The substitution energy and change in volume per atom in this table come from PET-OMAD-S calculations in UPET 0.3.1 and cover 11 germanium-doped crystals.

| crystal | crystal structure | defect | substitution energy (eV) | change in volume (%) |
|---|---|---|---|---|
| LiBC | P6_3/mmc | Ge-doped, cell of 54 atoms | 3.145 | 3.62 |
| BaAl2P2 | P6_3/mmc | Ge-doped, cell of 30 atoms | 1.485 | 1.00 |
| AlCuTe2 | I-42d | Ge-doped, cell of 32 atoms | 1.335 | 0.68 |
| NiPt4Mo2Si5 | Pm | Ge-doped, cell of 24 atoms | 0.489 | 0.59 |
| Al3Cu | C2/m | Ge-doped, cell of 36 atoms | 0.330 | 0.40 |
| Al3NiCu | P3m1 | Ge-doped, cell of 30 atoms | 0.620 | 0.05 |
| V6GaSi | Pm-3 | Ge-doped, cell of 32 atoms | -0.750 | -0.14 |
| SrPd2As2 | I4/mmm | Ge-doped, cell of 25 atoms | -0.030 | -0.15 |
| TaAl5CuMo | P4/mmm | Ge-doped, cell of 32 atoms | 0.087 | -0.18 |
| SnTe | rock salt | Ge-doped, cell of 32 atoms | 1.269 | -2.34 |
| ZrO2 | rutile | Ge-doped, cell of 24 atoms | 5.834 | -3.28 |

Substitution energy ranges from -0.750 eV for Ge-doped V6GaSi up to 5.834 eV for Ge-doped ZrO2. I see no clear relation between substitution energy and change in volume per atom in this table.